## Crystals that contain sodium: formation energy and band gap

The formation energy and band gap of 7 crystals that contain sodium are collected here. Each value is the result of a calculation with PW91 in GPAW.

```json
[
  {"crystal": "NaBiS2 (P4/mmm)", "formation energy (eV/atom)": -0.684, "band gap (eV)": 0.000},
  {"crystal": "NaTaO3 (R-3)", "formation energy (eV/atom)": -2.681, "band gap (eV)": 4.637},
  {"crystal": "KNaTa2O6 (R3)", "formation energy (eV/atom)": -2.671, "band gap (eV)": 4.480},
  {"crystal": "Na4H3F (Pm-3m)", "formation energy (eV/atom)": -0.842, "band gap (eV)": 3.872},
  {"crystal": "Na4HF3 (Pm-3m)", "formation energy (eV/atom)": -2.107, "band gap (eV)": 5.250},
  {"crystal": "Na2YTe2F (Cmmm)", "formation energy (eV/atom)": -1.702, "band gap (eV)": 0.951},
  {"crystal": "Na2ScTe2F (Cmmm)", "formation energy (eV/atom)": -1.553, "band gap (eV)": 0.273}
]
```

In most pairs of crystals, the one with the larger band gap has the lower formation energy. Na4H3F and Na2YTe2F go against this. Although Na4H3F has the larger band gap of the two (3.872 eV and 0.951 eV), its formation energy of -0.842 eV/atom is higher than the -1.702 eV/atom of Na2YTe2F. At one end of the band gap column stands Na4HF3 with 5.250 eV. At the other end stands NaBiS2 with 0.000 eV.